**Maximum gap near the Fermi level and change in volume per atom of gallium-doped crystals**

This table gives calculated maximum gap near the Fermi level and change in volume per atom for 14 gallium-doped crystals. The method is PBEsol, and the calculations were done in VASP.

```
crystal,crystal structure,defect,max. gap near the Fermi level (eV),change in volume (%)
MgZnSiO4,I2_12_12_1,"Ga-doped, cell of 28 atoms",2.9,1.5
ZrSiC2,P6_3mc,"Ga-doped, cell of 32 atoms",0.8,1.1
Al2O3,R-3c,"Ga-doped, cell of 40 atoms",5.6,0.8
Mg3Zn5O8,P3m1,"Ga-doped, cell of 48 atoms",0.9,0.5
MgZn2CdO4,Pm,"Ga-doped, cell of 32 atoms",0.7,0.5
Zn3CdO4,Pm,"Ga-doped, cell of 32 atoms",0.2,0.3
Zn3CdTe2Se2,Cmm2,"Ga-doped, cell of 32 atoms",0.5,-0.3
LiNbO3,R3c,"Ga-doped, cell of 40 atoms",3.0,-0.4
ZrC,P6_3mc,"Ga-doped, cell of 36 atoms",0.6,-1.1
SnO2,P4_2/mnm,"Ga-doped, cell of 24 atoms",1.1,-1.5
GeSn3O8,Immm,"Ga-doped, cell of 24 atoms",1.1,-1.6
SiGe2Sn3N8,C2/m,"Ga-doped, cell of 28 atoms",1.2,-1.9
Hf3Si3N8,R3,"Ga-doped, cell of 28 atoms",2.2,-1.9
CdSnF6,R-3,"Ga-doped, cell of 32 atoms",3.3,-2.0
```

Ga-doped MgZnSiO4 has the largest change in volume per atom in the table, 1.5 %. The smallest change in volume per atom belongs to Ga-doped CdSnF6, at -2.0 %. Between the change in volume per atom and the maximum gap near the Fermi level, this table shows no clear connection.